So far, 10 crystals of four elements have been calculated with HSEsol in VASP 6.6.1, and their maximum atomic spin moment and band gap are listed in the table. Relaxation of the structures had been done with PBE before this step.

```
crystal             max. spin moment of an atom (μB)  band gap (eV)
ZrCrAgSe4 (P2/m)                                3.24           0.59
Cs2Fe2I3Cl3 (Cm)                                3.64           2.99
LaGdPt2Bi2 (P-4m2)                              6.93           0.00
CeTaPb2O6 (R3)                                  0.97           1.76
CaNiSi2O6 (C2/c)                                1.75           5.52
BaCr2Bi2O (P4/mmm)                              3.46           0.00
ZrCrAgTe4 (P2/m)                                3.44           0.00
Sr2FePtO6 (P4/mmm)                              3.79           0.00
CsCrP2Te7 (C2)                                  3.28           0.78
MgTi2CoO6 (R3)                                  2.70           3.68
```

Among these crystals, LaGdPt2Bi2 has the largest maximum atomic spin moment (6.93 μB) and CeTaPb2O6 the smallest (0.97 μB). Crystals with a larger maximum atomic spin moment mostly have a smaller band gap, though not in every case. The trend does not hold for Cs2Fe2I3Cl3 and ZrCrAgSe4. Although Cs2Fe2I3Cl3 has the larger maximum atomic spin moment (3.64 μB against 3.24 μB), its band gap is larger: 2.99 eV against 0.59 eV.